Calculations with PBE in GPAW 26.7.0 give the work function and mean nearest-neighbour distance shown here. The set holds 7 films with (10-10) faces that contain germanium.

```
crystal	crystal structure	film	work function (eV)	mean nearest-neighbour distance (Å)
GeSnF(10-10)	–	8 Å, H-capped, F at the surface	6.7	2.1011
GeSnCl(10-10)	–	8 Å, H-capped, Cl at the surface	5.9	2.3765
Pt2Ge(10-10)	P-62m	17.7 Å	5.0	2.5077
Zr3SiGe2(10-10)	–	10 Å, Si at the surface	4.4	2.7141
ZrGe(10-10)	–	10 Å, Ge at the surface	4.3	2.7313
CuAuGe2(10-10)	P-3m1	6.9 Å	4.3	2.4960
Zr3AlGe2(10-10)	–	10 Å, Al at the surface	4.1	2.7442
```

Mean nearest-neighbour distance and work function tend to move in opposite directions. Where the mean nearest-neighbour distance is larger, the work function is mostly smaller. Take Zr3SiGe2(10-10) and CuAuGe2(10-10). Zr3SiGe2(10-10) has the larger mean nearest-neighbour distance, 2.7141 Å against 2.4960 Å. But its work function is larger, 4.4 eV against 4.3 eV.

Split the table in two. The 3 crystals that contain zirconium average 4.3 eV in work function, the others 5.5 eV. At the top of the range is GeSnF(10-10), with the largest work function: 6.7 eV. At the bottom is Zr3AlGe2(10-10), with 4.1 eV.